## Germanium-doped crystals and their calculated change in volume per atom, gap between filled and empty levels and substitution energy

Here we collect 8 germanium-doped crystals together with their change in volume per atom, gap between filled and empty levels and substitution energy. Every value was calculated with r2SCAN+D3(BJ)-ATM, using the unnamed code.

```
crystal      crystal structure                                                                defect  change in volume (%)  gap between filled and empty levels (eV)  substitution energy (eV)
CdCN2                     R-3m                                            Ge-doped, cell of 64 atoms                 1.520                                     2.042                       3.2
AlN                   wurtzite  Ge-doped, +2.4% biaxial strain in the (0001) plane, cell of 48 atoms                 1.816                                     0.711                       8.1
Sc4C3                    I-43d                                            Ge-doped, cell of 28 atoms                 5.280                                     0.378                       1.3
MgAlInSe4                  I-4                                            Ge-doped, cell of 56 atoms                 0.371                                     0.349                       2.8
Ga3AlAs4                 P-4m2     Ge-doped, +1% biaxial strain in the (001) plane, cell of 32 atoms                 0.353                                     0.000                       1.6
Ca3Zn2Cu2P4              P-3m1                                            Ge-doped, cell of 33 atoms                 1.166                                     0.000                       1.5
GaInN2                      Cm                                            Ge-doped, cell of 36 atoms                 0.550                                     0.000                       1.5
Ba2In2O5                  Ima2                                            Ge-doped, cell of 36 atoms                −2.619                                     0.000                       1.0
```

- The mean gap between filled and empty levels is 0.918 eV for the 3 crystals that contain nitrogen and 0.145 eV for all the others.
- If we compare two crystals, the one with the larger gap between filled and empty levels will in most cases also have the larger change in volume per atom.
- Ge-doped CdCN2 and Ge-doped Sc4C3 go against this. Although Ge-doped CdCN2 has the larger gap between filled and empty levels of the two (2.042 eV and 0.378 eV), its change in volume per atom of 1.520 % is smaller than the 5.280 % of Ge-doped Sc4C3.

All defects here are neutral. Their energies are given for atoms exchanged with the pure elements.